Below are longitudinal speed of sound, transverse speed of sound, mean nearest-neighbour distance and Young's modulus of 13 elemental crystals. The values come from Tersoff calculations run in LAMMPS 22 Jul 2025.

| crystal | structure | longitudinal speed of sound (km/s) | transverse speed of sound (km/s) | mean nearest-neighbour distance (Å) | Young's modulus (GPa) |
|---|---|---|---|---|---|
| C | P6_3/mmc | 18.401 | 12.774 | 1.54 | 1188.75 |
| C | diamond | 18.531 | 12.746 | 1.54 | 1201.89 |
| C | R-3 | 15.713 | 9.844 | 1.56 | 812.98 |
| Si | I4/mmm | 8.030 | 4.223 | 2.33 | 102.29 |
| Si | Cmcm | 7.880 | 4.138 | 2.35 | 95.13 |
| Si | Ia-3 | 7.715 | 4.051 | 2.32 | 109.34 |
| Si | R-3 | 7.511 | 3.954 | 2.37 | 104.87 |
| Ge | P6_3/mmc | 5.362 | 3.301 | 2.45 | 138.79 |
| Ge | diamond | 5.359 | 3.296 | 2.45 | 138.51 |
| Ge | I4/mmm | 4.997 | 2.905 | 2.44 | 104.82 |
| Ge | Cmcm | 4.682 | 2.586 | 2.46 | 82.52 |
| Ge | Ia-3 | 4.614 | 2.560 | 2.40 | 96.28 |
| Ge | P4_32_12 | 3.363 | 1.995 | 2.50 | 54.13 |

The table shows mean nearest-neighbour distance falling as transverse speed of sound rises. Crystals with a higher transverse speed of sound mostly have a smaller mean nearest-neighbour distance. Ge (P6_3/mmc) and Ge (Ia-3) go against this tendency. Ge (P6_3/mmc) has the higher transverse speed of sound (3.301 km/s against 2.560 km/s), yet its mean nearest-neighbour distance is larger: 2.45 Å against 2.40 Å.